## Calculated density and longitudinal speed of sound of crystals of three elements

Listed in this table are 19 crystals of three elements, together with their density and longitudinal speed of sound. All values were calculated with PBEsol using the unnamed plane-wave code.

| crystal | density (g/cm³) | longitudinal speed of sound (km/s) |
|---|---|---|
| KBeN (Cmce) | 2.6 | 6.7 |
| Ca2Cl3F (Pmn2_1) | 2.7 | 4.5 |
| Sr2ClF3 (R3m) | 3.8 | 4.3 |
| Mg2Nb2O7 (C2/m) | 3.9 | 6.2 |
| Sc3AlN4 (P4/mmm) | 4.3 | 10.1 |
| Ga5In3Sb8 (I-4m2) | 5.6 | 3.8 |
| TiV2N (P4/nmm) | 6.0 | 7.6 |
| SiGe5N8 (R-3m) | 6.2 | 8.8 |
| TiMoSi (Fmmm) | 6.5 | 7.4 |
| BaHgO2 (R-3m) | 6.6 | 3.2 |
| Ti2TaSi2 (P4/mbm) | 7.4 | 6.8 |
| TiNb2N3 (P-6m2) | 7.4 | 8.9 |
| CoCu2Ag (P-6m2) | 9.7 | 4.9 |
| TiWC2 (Pmm2) | 10.2 | 6.8 |
| CoNiRu2 (Pmmm) | 11.2 | 6.6 |
| Hf2CO (R-3m) | 13.4 | 5.4 |
| InNiAu2 (P4/mmm) | 14.6 | 3.7 |
| Ta2WN3 (P-62m) | 14.7 | 6.0 |
| TaCuIr2 (P4/mmm) | 18.4 | 5.0 |

The density ranges from 2.6 g/cm³ for KBeN to 18.4 g/cm³ for TaCuIr2. Comparison of the longitudinal speed of sound with the density reveals no consistent tendency in either direction. The 3 crystals that contain tantalum have a mean density of 13.5 g/cm³, while the remaining crystals have a mean of 7.2 g/cm³.